**Crystals that contain oxygen: band gaps**

The workflow computed band gaps for 14 crystals that contain oxygen. It used PBE as the method and Quantum ESPRESSO 7.5 as the program. The results are collected in the following table. The structures used here come from a prior relaxation with PBEsol. The mean atomic mass is not a calculated result. It follows directly from the chemical formula.

| crystal | structure | band gap (eV) | mean atomic mass (u) |
|---|---|---|---|
| Ca2GeO4 | P-3m1 | 3.76 | 31.0 |
| ScTaO4 | P-4m2 | 2.62 | 48.3 |
| Ba2TaBiO6 | R-3 | 2.57 | 76.1 |
| HfTiO4 | I-4m2 | 2.31 | 48.4 |
| HfGeO4 | Pmn2_1 | 2.17 | 52.5 |
| Hf2TiO6 | P-3m1 | 1.91 | 55.6 |
| ZrWO5 | I4mm | 1.46 | 50.7 |
| MnCr2O4 | I4_1md | 1.20 | 31.8 |
| Ti2Al3N3O4 | I-4m2 | 0.00 | 23.6 |
| Li2HfVO4 | P4/mmm | 0.00 | 38.4 |
| TiRuWMoO8 | Pm | 0.00 | 46.4 |
| ZrTiWMoO8 | Pm | 0.00 | 45.6 |
| TaPbSeO3 | Amm2 | 0.00 | 85.9 |
| ZrHf2NbO8 | Amm2 | 0.00 | 55.8 |

The band gap is almost equal for ScTaO4 (2.62 eV) and Ba2TaBiO6 (2.57 eV). The mean atomic mass, however, is 48.3 u for the first and 76.1 u for the second. No clear tendency links the band gap to the mean atomic mass in these data.

PBE usually gives band gaps that are smaller than measured ones.